Below are calculated values of change in volume per atom, distance to the site's neighbours and substitution energy for 13 cadmium-doped crystals. The calculations used SevenNet-0 in SevenNet.

```
crystal     crystal structure                                                             defect  change in volume (%)  mean distance to neighbours (Å)  substitution energy (eV)
Li5Tl2                   R-3m                                         Cd-doped, cell of 28 atoms                  -0.7                             3.09                      0.08
Li3Sb                P6_3/mmc                                         Cd-doped, cell of 24 atoms                   0.8                             3.02                      0.79
Al2CuAu                P2_1/m                                         Cd-doped, cell of 32 atoms                   0.9                             2.89                      1.00
Al10WMo                  P312                                         Cd-doped, cell of 36 atoms                   1.2                             2.87                      1.09
Cr2AlC               P6_3/mmc                                         Cd-doped, cell of 32 atoms                   1.7                             2.83                      1.34
Ga4In2Sb5P                 Pm                                         Cd-doped, cell of 24 atoms                  -0.6                             2.79                      0.06
AlCu3              Cu3Au type                                         Cd-doped, cell of 32 atoms                   2.1                             2.71                      0.63
AlAgS2                   P3m1                                         Cd-doped, cell of 36 atoms                   2.0                             2.66                      2.07
ScAlIn2N4                P2/m  Cd-doped, −1% biaxial strain in the (001) plane, cell of 32 atoms                   0.2                             2.35                      0.54
InN                  wurtzite                                         Cd-doped, cell of 36 atoms                   0.8                             2.27                      1.36
YGaO3                    Pnma                                         Cd-doped, cell of 40 atoms                   3.4                             2.24                      3.56
InGaZnO4                  R3m                                         Cd-doped, cell of 28 atoms                   3.3                             2.19                      3.18
Si3N4                    P31c                                         Cd-doped, cell of 28 atoms                   5.2                             2.13                      7.76
```

Of all entries, Cd-doped Si3N4 shows the highest substitution energy (7.76 eV). The lowest substitution energy belongs to Cd-doped Ga4In2Sb5P (0.06 eV). In this table, the change in volume per atom tends to be larger where the substitution energy is higher. Cd-doped InN has a higher substitution energy than Cd-doped AlCu3, at 1.36 eV against 0.63 eV. Yet its change in volume per atom is smaller, at 0.8 % against 2.1 %. The 3 crystals that contain nitrogen have a mean substitution energy of 3.22 eV. The others have a mean of 1.38 eV.

The defects are neutral. Their energies are for atoms exchanged with the pure elements.